## Band gap and mean nearest-neighbour distance in films that contain hafnium

This entry lists 7 films that contain hafnium together with their band gap and mean nearest-neighbour distance, which I obtained from PBE calculations in SIESTA 5.4.2.

| crystal | crystal structure | film | band gap (eV) | mean nearest-neighbour distance (Å) |
|---|---|---|---|---|
| HfTiO4(100) | Pmn2_1 | 3.9 Å | 4.178 | 1.8488 |
| ZrHfO4(010) | Pmmn | 3.6 Å | 3.695 | 1.9970 |
| HfSn3O8(010) | Cmmm | 10.3 Å | 0.798 | 2.0576 |
| HfO2(100) | P4_2/nmc | 9.0 Å | 3.189 | 2.0645 |
| HfTiN2(010) | Pmmn | 4.4 Å | 0.000 | 2.1477 |
| ZrHfN2(110) | P4/mmm | 4.6 Å | 0.000 | 2.2441 |
| Zr3Hf(0001) | P6_3/mmc | 10.2 Å | 0.000 | 3.0479 |

On the whole, the mean nearest-neighbour distance is smaller where the band gap is larger. Compare HfO2(100) with HfSn3O8(010): the first has the larger band gap (3.189 eV against 0.798 eV) and still the larger mean nearest-neighbour distance (2.0645 Å against 2.0576 Å). The mean nearest-neighbour distance ranges from 1.8488 Å for HfTiO4(100) to 3.0479 Å for Zr3Hf(0001).